# Calculated density and volume per atom of crystals that contain sulfur

The following table holds results for 10 crystals that contain sulfur, namely their density and volume per atom. These were computed with LDA in VASP. No calculation is involved in the mean atomic mass, which is obtained from the formula.

```
crystal    structure  density (g/cm³)  volume per atom (Å³)  mean atomic mass (u)
Cd3SeS2        P-3m1             6.63                20.045                  80.1
CdHgSeS         P3m1             6.75                26.069                 106.0
ZrSeS            R3m             5.05                22.179                  67.4
CdCoSb2S2         Pm             6.68                19.848                  79.8
HfV2MoS8        P2/m             5.22                16.790                  52.7
In16Se5S7         Pm             5.86                24.844                  87.7
LiGaSeS         P2/c             4.60                16.931                  46.9
NbS        NiAs type             6.95                14.920                  62.5
Cu2ZnSnS4      I-42m             4.81                18.950                  54.9
BeCdSeS         Pmm2             4.85                19.889                  58.1
```

In this table, a higher density mostly goes along with a higher mean atomic mass. One exception is NbS compared with In16Se5S7: its density is higher, 6.95 g/cm³ against 5.86 g/cm³, but its mean atomic mass of 62.5 u is lower than the 87.7 u of In16Se5S7.

With a volume per atom of 24.844 Å³ against 14.920 Å³ for NbS, the atoms of In16Se5S7 take up more room. This is why In16Se5S7 is the less dense of the two even though its atoms are heavier, since density is the mean atomic mass divided by the volume per atom. A similar density does not mean a similar mean atomic mass here. The density is 6.75 g/cm³ for CdHgSeS and 6.68 g/cm³ for CdCoSb2S2, while the mean atomic mass is 106.0 u and 79.8 u. The 4 crystals that contain cadmium have a mean density of 6.23 g/cm³, against 5.42 g/cm³ for the rest. Volumes calculated with LDA tend to be slightly smaller than measured ones, which makes the densities slightly too high.